Listed below are the calculated volume per atom, formation energy and maximum atomic spin moment of 15 crystals of space group P4/mbm. The calculations were done with PBE+U in VASP. The column with the mean atomic mass contains no calculated values. These follow from the formula of each crystal.

```
crystal    volume per atom (Å³)  formation energy (eV/atom)  max. spin moment of an atom (μB)  mean atomic mass (u)
GdNi9Pb2                  14.23                      -0.055                              6.90                 91.66
BaLa2CoO5                 15.68                      -3.066                              2.61                 61.56
Cs2RbMnF7                 20.48                      -2.905                              2.97                 49.02
Eu5Ga2B8                  17.10                      -0.281                              6.80                 65.72
Cs2RbFeF5                 23.84                      -2.761                              3.77                 55.79
CsNa2NiF5                 16.16                      -2.546                              1.78                 36.95
KNa2NiF5                  14.43                      -2.572                              1.78                 26.53
Rb3VF7                    18.82                      -3.124                              0.98                 40.03
Gd2MgSi2                  22.39                      -0.684                              6.94                 79.00
CsTl2FeF5                 21.48                      -2.357                              3.77                 76.94
Cs2KVF7                   20.61                      -3.106                              0.98                 44.44
RbNa2NiF5                 15.09                      -2.563                              1.78                 31.68
Gd2MgGe2                  23.26                      -0.749                              6.94                 96.81
GdIn2Cu9                  15.13                      -0.129                              6.93                 79.90
Rb3CrF7                   18.58                      -2.961                              2.00                 40.13
```

Looking down the table, one sees that the maximum atomic spin moment mostly follows the mean atomic mass: crystals with a higher mean atomic mass usually have a larger maximum atomic spin moment. The trend does not hold for Rb3VF7 and KNa2NiF5. Although Rb3VF7 has the higher mean atomic mass of the two (40.03 u against 26.53 u), its maximum atomic spin moment is smaller than that of KNa2NiF5 (0.98 μB against 1.78 μB). Cs2KVF7 and CsNa2NiF5 are likewise an exception, since Cs2KVF7 has the higher mean atomic mass, 44.44 u compared with 36.95 u, but a maximum atomic spin moment that is smaller: 0.98 μB compared with 1.78 μB. These calculations say nothing about whether each crystal can be made. Some of them exist only on paper so far.